Calculated band gap and density for crystals of four elements

Here are calculated values for 8 crystals of four elements, covering band gap and density, obtained with r2SCAN using the unnamed plane-wave code.

```
crystal       structure  band gap (eV)  density (g/cm³)
InAgAu2Sn2         Immm          0.000             10.9
ZnGaSbS             R3m          0.235              4.9
AlGaInAs3        P6_3mc          0.588              4.9
ZrTi3N4O2          Amm2          1.061              3.6
CaFe2Si4O12          C2          1.890              3.5
LiInSeS      I2_12_12_1          2.404              3.9
NaLaHf2O6         Fm-3m          3.252              7.5
BaSrZr2O6          Imm2          4.038              5.8
```

Sorting by band gap tells little about the density here, as the two do not appear to be related. The density spans from 3.5 g/cm³ for CaFe2Si4O12 up to 10.9 g/cm³ for InAgAu2Sn2.